## Maximum atomic spin moment and formation energy: results for crystals of space group R3m

Here are the calculated maximum atomic spin moment and formation energy of 9 crystals of space group R3m. Method: PBE, run in SIESTA 5.4.2. The column with mean atomic mass needs no calculation. The formula fixes it.

```
crystal    mean atomic mass (u)  max. spin moment of an atom (μB)  formation energy (eV/atom)
NaTi4BiO8                  39.4                              0.56                      -2.443
V3MnAg2O8                  39.4                              4.46                      -1.738
LuMnCoO4                   50.4                              3.66                      -2.076
LuFeCoO4                   50.5                              3.92                      -1.901
LuCoNiO4                   50.9                              1.58                      -1.730
VBiO3                      61.6                              1.79                      -1.795
FeAgSeO                    64.7                              3.50                      -0.358
CdNiSe2                    82.3                              0.93                      -0.222
MnHgSe2                   103.4                              4.68                      -0.377
```

The formation energy and the mean atomic mass mostly go together: a higher formation energy usually means a higher mean atomic mass. Not all crystals follow this. V3MnAg2O8 has a higher formation energy than LuFeCoO4, -1.738 eV/atom against -1.901 eV/atom. Its mean atomic mass, 39.4 u, is still lower than the 50.5 u of LuFeCoO4. Across the table, the formation energy ranges from -2.443 eV/atom for NaTi4BiO8 to -0.222 eV/atom for CdNiSe2. For the 3 crystals that contain selenium, the formation energy averages -0.319 eV/atom. The remaining crystals average -1.947 eV/atom. Not all of these crystals may be possible to make. Some are known only from calculations.